This table covers 11 films that contain rubidium. For each of them it gives the ionisation energy, minimum direct gap and electron affinity. The values come from HSE06@PBE calculations run in GPAW. The calculations used structures relaxed earlier with PBE.

| crystal | crystal structure | film | ionisation energy (eV) | minimum direct gap (eV) | electron affinity (eV) |
|---|---|---|---|---|---|
| CsRbO(11-20) | – | 8 Å, Rb at the surface | 2.948 | 1.672 | 1.305 |
| RbAuBr3(010) | C2/m | 7.5 Å | 7.317 | 2.200 | 5.122 |
| Cs3RbK2Au6Se6(010) | – | 11 Å, K at the surface | 4.729 | 2.392 | 2.337 |
| CsRbAu2Se2(010) | Amm2 | 14.3 Å | 4.733 | 2.483 | 2.250 |
| Rb2S3(100) | Cmc2_1 | 3.8 Å | 5.154 | 2.578 | 2.644 |
| CsRbS(111) | – | 9 Å, Cs at the surface | 3.194 | 2.625 | 0.839 |
| RbLaO2(11-20) | R-3m | 5.6 Å | 3.855 | 2.706 | 1.157 |
| CsRbH2(11-20) | R-3m | 11.0 Å | 3.728 | 2.958 | 0.776 |
| CsRbPtCl6(110) | F-43m | 7.4 Å | 7.896 | 3.577 | 4.321 |
| Rb2TeCl6(111) | Fm-3m | 12.2 Å | 6.756 | 3.634 | 3.241 |
| RbLuSO(11-20) | R3m | 3.7 Å | 5.608 | 3.822 | 1.786 |

The highest ionisation energy in the table belongs to CsRbPtCl6(110), with 7.896 eV. The lowest belongs to CsRbO(11-20), with 2.948 eV. Where the electron affinity is larger, the ionisation energy is mostly higher too. Compare CsRbO(11-20) with CsRbH2(11-20). CsRbO(11-20) has the larger electron affinity of the two, 1.305 eV against 0.776 eV. Its ionisation energy is still lower, 2.948 eV against 3.728 eV. This pair is an exception.